I ran 7 point defects in crystals that contain niobium through SIESTA 5.4.2 at the PBEsol level. The table gives their gap between filled and empty levels and maximum atomic spin moment. The structures were relaxed with PBE before these calculations.

| crystal | crystal structure | defect | gap between filled and empty levels (eV) | max. spin moment of an atom (μB) |
|---|---|---|---|---|
| NbTl3Se2S2 | Fmm2 | S vacancy, cell of 31 atoms | 0.215 | 1.4 |
| TaNbO5 | Pmc2_1 | 5% N | 0.862 | 0.7 |
| YNbO4 | P2/c | N-doped, cell of 24 atoms | 0.686 | 0.6 |
| Li16Nb2N8O | R-3 | N interstitial, cell of 28 atoms | 0.663 | 0.4 |
| YNbSi2O8 | I-4 | In-doped, cell of 24 atoms | 0.000 | 0.2 |
| Li2TaNbO6 | R3 | F interstitial, cell of 41 atoms | 0.000 | 0.2 |
| LaNbO4 | I4_1/a | Ba-doped, cell of 24 atoms | 0.000 | 0.1 |

Gap between filled and empty levels and maximum atomic spin moment tend to go together. Where the gap between filled and empty levels is larger, the maximum atomic spin moment is usually larger too. The S vacancy in NbTl3Se2S2 and N-doped YNbO4 are a counterexample. With 0.686 eV against 0.215 eV, N-doped YNbO4 has the larger gap between filled and empty levels. But its maximum atomic spin moment is smaller: 0.6 μB, against 1.4 μB for the S vacancy in NbTl3Se2S2.